Distance to the site's neighbours and change in volume per atom for a set of point defects in crystals that contain silicon

GPAW calculations at the PBEsol level gave the distance to the site's neighbours and change in volume per atom of 10 point defects in crystals that contain silicon shown in the table.

| crystal | crystal structure | defect | mean distance to neighbours (Å) | change in volume (%) |
|---|---|---|---|---|
| HfPtSi | Pnma | 25% Ag | 2.848 | 1.33 |
| TiSi2 | Cmcm | 25% Ge | 2.802 | 3.05 |
| SiGe3 | P-6m2 | 16.7% In | 2.629 | 4.77 |
| Si3Ge | Pmm2 | In-doped, +1% biaxial strain in the (100) plane, cell of 32 atoms | 2.529 | 0.89 |
| SiGe2 | P3m1 | 6.25% As, +4.5% biaxial strain in the (0001) plane | 2.528 | −0.52 |
| Si | C2/m | 6.25% Ga | 2.444 | 1.13 |
| NbSiC2 | P-4m2 | P-doped, cell of 32 atoms | 2.370 | 2.50 |
| TiSiC2 | P3m1 | 16.7% Bi | 2.343 | 6.45 |
| Si2GeC | Pmm2 | 6.25% P | 2.306 | −0.34 |
| SiC | P6_3mc | 2.78% Ag | 2.127 | 1.05 |

The distance to the site's neighbours ranges from 2.127 Å for SiC with 2.78% Ag to 2.848 Å for HfPtSi with 25% Ag. Comparing the change in volume per atom with the distance to the site's neighbours for these crystals gives no clear relation. Of the crystals in the table, 4 contain carbon. Their mean distance to the site's neighbours is 2.287 Å, while that of the others is 2.630 Å.